**Point defects in crystals that contain bromine: defect formation energy and maximum atomic spin moment**

For 7 point defects in crystals that contain bromine, the table gives the defect formation energy and maximum atomic spin moment that PBE+D3(BJ) calculations in GPAW 26.7.0 yield.

```
crystal     crystal structure                                                                                         defect  defect formation energy (eV)  max. spin moment of an atom (μB)
HfBrN                    Pmmn                                                                   Br vacancy, cell of 23 atoms                           4.2                             0.123
SnPb2I4Br2               P3m1                                            Pb vacancy (next to 3 Br and 3 I), cell of 35 atoms                           3.8                             0.161
Al2Se2BrCl               Pmm2  Al vacancy (next to 2 Cl and 4 Se), −1.2% biaxial strain in the (001) plane, cell of 23 atoms                           3.5                             0.181
SbSBr                    Pnma                                                             S-on-Br antisite, cell of 24 atoms                           1.9                             0.195
VBiP2Br2                   Pm                                                     Br vacancy (2-fold site), cell of 23 atoms                           1.7                             0.966
MgBr2               CdI2 type                         Mg vacancy, −0.5% biaxial strain in the (0001) plane, cell of 26 atoms                           1.2                             0.190
ZrTiBr3Cl3               P31m                                                              Ti interstitial, cell of 25 atoms                           1.0                             1.396
```

When we move to crystals whose defect formation energy is higher, the maximum atomic spin moment mostly becomes smaller. The tendency does not hold for the S-on-Br antisite in SbSBr and the Mg vacancy in MgBr2. Although the S-on-Br antisite in SbSBr has a higher defect formation energy (1.9 eV against 1.2 eV), its maximum atomic spin moment is larger than that of the Mg vacancy in MgBr2 (0.195 μB against 0.190 μB). The defects are neutral, and their energies refer to atoms exchanged with the pure elements.